### Screening of crystals that contain magnesium: effective electron mass and formation energy

This table reports calculated effective electron mass and formation energy for 15 crystals that contain magnesium. All values come from PBEsol calculations performed in Quantum ESPRESSO.

<table>
<tr><th>crystal</th><th>structure</th><th>electron mass (mₑ)</th><th>formation energy (eV/atom)</th></tr>
<tr><td>MgBe3O4</td><td>Pm</td><td>0.5</td><td>-2.682</td></tr>
<tr><td>BaMgHfTiO6</td><td>Pmmm</td><td>0.5</td><td>-2.978</td></tr>
<tr><td>Mg2HfSiO6</td><td>Cc</td><td>0.4</td><td>-2.990</td></tr>
<tr><td>MgAl2O4</td><td>spinel</td><td>0.4</td><td>-3.056</td></tr>
<tr><td>BaMg2SbAs</td><td>C2/m</td><td>0.3</td><td>-0.855</td></tr>
<tr><td>Mg2Al3GaO8</td><td>Cm</td><td>0.3</td><td>-2.667</td></tr>
<tr><td>LiMg4B3N6</td><td>Im-3m</td><td>0.3</td><td>-0.822</td></tr>
<tr><td>Mg3Zn2O5</td><td>C2/m</td><td>0.3</td><td>-2.221</td></tr>
<tr><td>Mg2HfSnO6</td><td>P4/mmm</td><td>0.3</td><td>-2.131</td></tr>
<tr><td>MgZn2O3</td><td>I4/mmm</td><td>0.2</td><td>-1.839</td></tr>
<tr><td>MgZnCdO3</td><td>P1</td><td>0.2</td><td>-1.692</td></tr>
<tr><td>MgCdS2</td><td>R3m</td><td>0.2</td><td>-1.022</td></tr>
<tr><td>Mg3ZnSe4</td><td>P3m1</td><td>0.2</td><td>-1.063</td></tr>
<tr><td>MgZn2CdSe2S2</td><td>P3m1</td><td>0.1</td><td>-0.810</td></tr>
<tr><td>Mg2Cd3Te5</td><td>R3m</td><td>0.1</td><td>-0.548</td></tr>
</table>

For most pairs of crystals in the table, the one with the larger effective electron mass has the lower formation energy. One departure from the trend concerns LiMg4B3N6 and MgZn2O3. With 0.3 mₑ against 0.2 mₑ, LiMg4B3N6 has the larger effective electron mass, but its formation energy (-0.822 eV/atom) is higher than that of MgZn2O3 (-1.839 eV/atom).